The table below lists the minimum direct gaps of 8 crystals of two elements, as calculated with HSE06 in VASP. The crystal structures had been relaxed with PBEsol before these calculations. The values of the mean atomic mass follow directly from the chemical formula and are not calculated results.

```json
[
  {"crystal": "TiO2 (C2/c)", "minimum direct gap (eV)": 5.23, "mean atomic mass (u)": 26.62},
  {"crystal": "Ga2O3 (R-3c)", "minimum direct gap (eV)": 4.78, "mean atomic mass (u)": 37.49},
  {"crystal": "Fe2Si3 (P-4c2)", "minimum direct gap (eV)": 0.89, "mean atomic mass (u)": 39.19},
  {"crystal": "Si2Ge (P3m1)", "minimum direct gap (eV)": 1.60, "mean atomic mass (u)": 42.93},
  {"crystal": "CdF2 (fluorite)", "minimum direct gap (eV)": 5.79, "mean atomic mass (u)": 50.14},
  {"crystal": "SnO2 (Pbca)", "minimum direct gap (eV)": 2.95, "mean atomic mass (u)": 50.24},
  {"crystal": "BaF2 (fluorite)", "minimum direct gap (eV)": 8.96, "mean atomic mass (u)": 58.44},
  {"crystal": "WSe3 (P4/mbm)", "minimum direct gap (eV)": 1.25, "mean atomic mass (u)": 105.19}
]
```

No consistent connection is found between the mean atomic mass and the minimum direct gap of the crystals listed.